# Calculated band gap, bulk modulus and Debye temperature of crystals of space group P6_3/mmc

The table below lists the band gap, bulk modulus and Debye temperature of 7 crystals of space group P6_3/mmc, all of which were calculated with WC in SIESTA. Band gaps from WC are, as a rule, smaller than the measured ones.

```
crystal  band gap (eV)  bulk modulus (GPa)  elastic Debye temperature (K)
C                3.326                 429                        2204.34
Pd               0.000                 210                         262.91
ZrAs             0.000                 131                         393.80
Ag               0.000                 115                         224.68
Si               0.367                  91                         613.83
Li2S             3.317                  46                         500.04
BaAgBi           0.000                  42                         189.81
```

The highest Debye temperature in the table belongs to C (2204.34 K), and the lowest to BaAgBi (189.81 K). The table suggests that a larger band gap goes, more often than not, with a higher Debye temperature. This tendency does not hold everywhere. Li2S has a larger band gap than Si (3.317 eV against 0.367 eV), yet its Debye temperature of 500.04 K is lower than the 613.83 K of Si.